**Table of distance to the site's neighbours, substitution energy and change in volume per atom for zinc-doped crystals**

This table covers 12 zinc-doped crystals. Its columns hold the distance to the site's neighbours, substitution energy and change in volume per atom, which we obtain from SevenNet-l3i5 calculations in SevenNet 0.13.0.

| crystal | crystal structure | defect | mean distance to neighbours (Å) | substitution energy (eV) | change in volume (%) |
|---|---|---|---|---|---|
| Ba2LaSbO6 | R-3 | Zn-doped, cell of 40 atoms | 2.246 | 6.83 | -2.86 |
| Ga2HgS4 | I-4 | Zn-doped, cell of 35 atoms | 2.387 | -1.27 | -1.88 |
| Cd3Hg2Te5 | R3m | Zn-doped, cell of 30 atoms | 2.717 | 0.06 | -1.34 |
| Ag2Au7 | P-31m | Zn-doped, cell of 27 atoms | 2.893 | -0.26 | -0.83 |
| LiMgPtSn | F-43m | Zn-doped, cell of 32 atoms | 2.709 | 0.54 | -0.49 |
| Li2InNi | F-43m | Zn-doped, cell of 32 atoms | 2.647 | -0.22 | -0.47 |
| TiAl2 | I4_1/amd | Zn-doped, cell of 24 atoms | 2.818 | 0.18 | -0.38 |
| Al2Ga3Sb5 | R3m | Zn-doped, cell of 30 atoms | 2.667 | 0.13 | -0.38 |
| CaAgP | P-62m | Zn-doped, cell of 27 atoms | 3.005 | -0.28 | -0.37 |
| W | bcc | Zn-doped, cell of 32 atoms | 2.758 | 1.11 | -0.20 |
| Al2Ga3As5 | R3m | Zn-doped, cell of 30 atoms | 2.482 | 0.27 | -0.20 |
| Ag4Br3Cl | Pm-3m | Zn-doped, cell of 32 atoms | 2.626 | -0.65 | 1.54 |

We see no clear link between the change in volume per atom and the distance to the site's neighbours here. The 3 crystals that contain silver have a mean distance to the site's neighbours of 2.841 Å, while the others average 2.603 Å. The defects are neutral, and their energies refer to atoms exchanged with the pure elements.